## The ionisation energy, band gap and electron affinity of films with (001) faces that contain chlorine

The table covers 10 films with (001) faces that contain chlorine. Its columns give the ionisation energy, band gap and electron affinity, as calculated with r2SCAN in VASP. Before the calculations, all structures were relaxed with PBEsol.

| crystal | crystal structure | film | ionisation energy (eV) | band gap (eV) | electron affinity (eV) |
|---|---|---|---|---|---|
| Na3Li2Cl5(001) | – | 14 Å, Li at the surface | 7.51 | 5.814 | 1.69 |
| CaCl2(001) | – | 10 Å, Ca at the surface | 7.10 | 5.760 | 1.34 |
| NaCl(001) | – | 14 Å, Na at the surface | 7.03 | 5.940 | 1.09 |
| BaCl2(001) | Pnma | 18.7 Å | 6.88 | 5.682 | 1.20 |
| KCl(001) | rock salt | 12.5 Å | 6.55 | 5.813 | 0.73 |
| SiGe2Cl(001) | – | 10 Å, H-capped, Cl at the surface | 6.04 | 1.037 | 5.01 |
| Na3Ag2Cl5(001) | – | 14 Å, Ag at the surface | 5.97 | 2.268 | 3.70 |
| Ba2Ca3Cl10(001) | – | 10 Å, Ba at the surface | 5.64 | 4.920 | 0.72 |
| AgCl(001) | rock salt | 10.9 Å | 5.60 | 1.603 | 4.00 |
| CsAgCl2(001) | – | 11 Å, Ag at the surface | 5.60 | 3.339 | 2.26 |

The ionisation energy and the band gap tend to rise together. A higher ionisation energy usually goes with a larger band gap. SiGe2Cl(001) and CsAgCl2(001) are an exception. SiGe2Cl(001) has the higher ionisation energy (6.04 eV against 5.60 eV). Yet its band gap is smaller, at 1.037 eV against 3.339 eV. The ionisation energy is almost equal for Ba2Ca3Cl10(001) (5.64 eV) and AgCl(001) (5.60 eV). The band gap is not: 4.920 eV against 1.603 eV. Averaged over the 3 crystals that contain silver, the ionisation energy is 5.72 eV. Averaged over the others, it is 6.68 eV.